The values below are formation energy, minimum direct gap and mean nearest-neighbour distance of 10 crystals that contain gallium, computed with PBE as implemented in the unnamed code. Values of mean atomic mass follow from each formula and are not outputs of the calculations.

| crystal | structure | formation energy (eV/atom) | minimum direct gap (eV) | mean nearest-neighbour distance (Å) | mean atomic mass (u) |
|---|---|---|---|---|---|
| Al2Ga3SbAs4 | Imm2 | -0.334 | 0.4 | 2.513 | 68.5 |
| Ba2TaGaO6 | P4/mmm | -2.685 | 1.8 | 2.157 | 62.1 |
| GaTlF4 | I-4m2 | -2.303 | 4.7 | 1.998 | 58.3 |
| AlGaIn2S6 | R3 | -0.644 | 0.9 | 2.462 | 51.9 |
| LaGaO3 | I4/mcm | -2.636 | 3.4 | 2.092 | 51.3 |
| Ga3InN4 | Amm2 | -0.244 | 0.7 | 1.991 | 47.5 |
| YGa3O6 | R3 | -2.182 | 2.9 | 1.984 | 39.4 |
| Ga2MoO6 | P4_2/mnm | -1.780 | 0.6 | 1.937 | 36.8 |
| ScAl3Ga2N6 | P3m1 | -1.058 | 2.9 | 1.934 | 29.1 |
| Al3Ga2BN6 | Cm | -0.856 | 3.2 | 1.805 | 26.3 |

The mean nearest-neighbour distance ranges from 1.805 Å for Al3Ga2BN6 to 2.513 Å for Al2Ga3SbAs4. In this table, mean atomic mass and mean nearest-neighbour distance tend to rise together. Ba2TaGaO6 has a higher mean atomic mass than AlGaIn2S6 (62.1 u against 51.9 u), yet its mean nearest-neighbour distance is smaller: 2.157 Å against 2.462 Å.

Whether each of these crystals can be made is not shown by calculations of this kind. Some of them exist only on paper.